**The density of states near the Fermi level and work function of films that contain manganese**

In the following table, 14 films that contain manganese are compared by their density of states near the Fermi level and work function, each value calculated with PBE in CP2K 2026.2.

| crystal | crystal structure | film | DOS within 0.2 eV of the Fermi level (states/eV per atom) | work function (eV) |
|---|---|---|---|---|
| NbMnGe2Sn2(100) | – | 8 Å, Sn at the surface | 0.68 | 4.51 |
| MnP(100) | Pnma | 10.4 Å | 0.61 | 4.72 |
| TaNb3Mn2(0001) | – | 11 Å, Ta at the surface | 1.00 | 3.59 |
| MnGa(110) | P4/mmm | 9.6 Å | 0.62 | 4.67 |
| ZrNb3Mn2(0001) | – | 11 Å, Zr at the surface | 1.02 | 2.66 |
| KMnP(100) | P4/nmm | 3.8 Å | 0.51 | 3.16 |
| Mg2MnAu(0001) | – | 8 Å, Mn at the surface | 0.51 | 3.63 |
| Nb3Mn3As4P2(10-10) | – | 9 Å, P at the surface | 0.65 | 4.90 |
| NbMnAs2(10-10) | – | 9 Å, As at the surface | 0.69 | 4.83 |
| NbMnGe2Pb2(100) | – | 8 Å, Pb at the surface | 0.82 | 4.31 |
| MnZn3O4(10-10) | – | 11 Å, Mn at the surface | 0.06 | 3.82 |
| NbMnO4(100) | I-4m2 | 5.9 Å | 0.14 | 6.00 |
| Nb3Mn3Bi2As4(10-10) | – | 9 Å, Bi at the surface | 0.71 | 4.47 |
| MnGaNi2(100) | I4/mmm | 7.6 Å | 0.68 | 4.16 |

Judging from these values, work function and density of states near the Fermi level are not related in any evident manner. Of all the entries, ZrNb3Mn2(0001) reaches the highest density of states near the Fermi level and MnZn3O4(10-10) the lowest density of states near the Fermi level, at 1.02 states/eV per atom and 0.06 states/eV per atom respectively.